Ran 17 crystals of space group Pm that contain sulfur in VASP with PBE+D3(BJ). The table lists the resulting lattice parameter b, mean nearest-neighbour distance and density. Mean atomic mass is not a calculated result. It follows from the formula.

| crystal | b (Å) | mean nearest-neighbour distance (Å) | density (g/cm³) | mean atomic mass (u) |
|---|---|---|---|---|
| TiSn3S8 | 3.59 | 2.5193 | 4.22 | 55.04 |
| AlGa3In4Se5S3 | 3.83 | 2.4749 | 4.77 | 74.15 |
| NbSnSeS3 | 3.53 | 2.5051 | 4.87 | 64.46 |
| Ti4Te3SeS4 | 3.35 | 2.4952 | 4.90 | 65.12 |
| Zr4Te3S5 | 3.71 | 2.6292 | 5.08 | 75.67 |
| Zr4Se7S | 3.73 | 2.6511 | 5.47 | 79.15 |
| HfTiSe2S2 | 3.54 | 2.4915 | 5.88 | 74.74 |
| HfMoS4 | 3.30 | 2.4419 | 5.95 | 67.11 |
| HfSnSe3S | 3.72 | 2.6214 | 6.37 | 94.36 |
| Nb2W2Se3S5 | 3.27 | 2.4631 | 6.92 | 79.23 |
| TaWMo2Se3S5 | 3.24 | 2.4430 | 7.09 | 79.49 |
| WMo3Te2Se4S2 | 3.30 | 2.4966 | 7.49 | 92.24 |
| Hf4Te2Se5S | 3.65 | 2.6740 | 7.72 | 116.34 |
| Nb2Pt2Se7S | 3.54 | 2.5017 | 7.91 | 96.74 |
| TiW3Se6S2 | 3.27 | 2.4683 | 8.07 | 94.78 |
| NbW3Te4SeS3 | 3.33 | 2.5373 | 8.59 | 110.83 |
| Re4Te2Se3S3 | 3.14 | 2.4686 | 9.40 | 111.09 |

Where the mean nearest-neighbour distance is larger, the lattice parameter b is mostly larger as well. NbW3Te4SeS3 is an exception with respect to AlGa3In4Se5S3. Its mean nearest-neighbour distance is larger (2.5373 Å against 2.4749 Å), but its lattice parameter b is smaller (3.33 Å against 3.83 Å).

For lattice parameter b, AlGa3In4Se5S3 is at the top with 3.83 Å and Re4Te2Se3S3 at the bottom with 3.14 Å. The 5 crystals that contain tungsten average 3.28 Å in lattice parameter b. The others average 3.55 Å.